Calculated effective electron mass, effective hole mass, minimum direct gap and volume per atom, crystals that contain germanium

Below are 8 crystals that contain germanium with their effective electron mass, effective hole mass, minimum direct gap and volume per atom. All values are calculated: WC, run in SIESTA.

| crystal | structure | electron mass (mₑ) | hole mass (mₑ) | minimum direct gap (eV) | volume per atom (Å³) |
|---|---|---|---|---|---|
| Si3GeO8 | Immm | 0.42 | 1.3 | 3.4 | 8.343 |
| SiGeO4 | I4_1/amd | 0.27 | 1.6 | 1.6 | 9.453 |
| Ti3GeO8 | Immm | 0.76 | 2.0 | 1.2 | 10.252 |
| GeC2O6 | C222 | 0.79 | 2.0 | 3.9 | 10.584 |
| Hf3GeO8 | Immm | 0.49 | 1.8 | 2.0 | 11.774 |
| GeC | zinc blende | 0.32 | 0.3 | 3.7 | 12.158 |
| ZrTiGe2O6 | I4mm | 0.41 | 0.6 | 2.5 | 13.168 |
| Ge2N2O | Cc | 0.33 | 2.0 | 2.7 | 13.371 |

Of all entries, Ge2N2O has the largest volume per atom (13.371 Å³) and Si3GeO8 the smallest (8.343 Å³). In this table the minimum direct gap does not follow the volume per atom in any clear way.